The table below lists the maximum atomic spin moment and volume per atom of 7 crystals that contain iron, calculated with MS-B86bl in VASP 6.6.1.

```
crystal             max. spin moment of an atom (μB)  volume per atom (Å³)
Fe3Pt (Cu3Au type)                             2.895                 12.88
AlFeNiIr (Pmmm)                                2.858                 12.60
AlFe3 (Fm-3m)                                  2.371                 11.82
NbFe3 (Cu3Au type)                             1.049                 12.19
TaFe3 (Cu3Au type)                             1.036                 12.17
Fe3Mo (Cu3Au type)                             0.830                 11.64
FeSiGe (I4/mmm)                                0.155                 13.17
```

The maximum atomic spin moment and the volume per atom of these crystals show no evident connection. The largest maximum atomic spin moment belongs to Fe3Pt (2.895 μB), the smallest to FeSiGe (0.155 μB).